## Calculated Poisson's ratio, elastic constant C12 and lattice parameter a of crystals with the rock-salt structure

We calculated the Poisson's ratio, elastic constant C12 and lattice parameter a of 12 crystals with the rock-salt structure using PET-OMAD-S as implemented in UPET, and the results are collected in the following table.

| crystal | Poisson's ratio | C12 (GPa) | a (Å) |
|---|---|---|---|
| BN | 0.1318 | 267 | 3.4826 |
| ScN | 0.1699 | 85 | 4.4662 |
| MgO | 0.1919 | 97 | 4.2185 |
| SnC | 0.2095 | 93 | 4.7421 |
| TaB | 0.2126 | 87 | 4.5688 |
| HfC | 0.2148 | 84 | 4.6103 |
| BeO | 0.2302 | 174 | 3.6212 |
| ZrC | 0.2450 | 98 | 4.6685 |
| RbH | 0.2527 | 8 | 5.9333 |
| CdSe | 0.3010 | 37 | 5.6305 |
| SnAs | 0.3142 | 37 | 5.7106 |
| YSe | 0.3582 | 15 | 5.6896 |

In general, a larger lattice parameter a goes along with a higher Poisson's ratio in this set. Not all pairs follow the trend. For SnC, the lattice parameter a is larger than for BeO (4.7421 Å against 3.6212 Å), while the Poisson's ratio of SnC (0.2095) is lower than that of BeO (0.2302). Among the crystals in the table, YSe has the highest Poisson's ratio (0.3582), whereas BN has the lowest (0.1318).